## Calculated lattice parameter c and minimum optical phonon frequency for crystals of space group P6_3/mmc that contain selenium

The table below lists lattice parameter c and minimum optical phonon frequency for 7 crystals of space group P6_3/mmc that contain selenium, all calculated with SevenNet-0 in SevenNet 0.13.0.

```
crystal	c (Å)	min. optical phonon at Γ (cm⁻¹)
GaInSe3	16.17	-79.63
AlAuSe2	15.26	17.76
KLiSe2	12.96	-27.30
ScInSe3	16.41	31.15
AlInSe3	15.76	28.82
LiTaSe2	13.72	24.29
Zr2SeC	12.65	61.07
```

There is no obvious pattern connecting minimum optical phonon frequency with lattice parameter c in the table. Zr2SeC comes out on top for minimum optical phonon frequency with 61.07 cm⁻¹, while GaInSe3 sits at the bottom with −79.63 cm⁻¹.

A quick note on the table: negative frequencies stand for imaginary ones. An imaginary frequency means the structure is not stable in this form.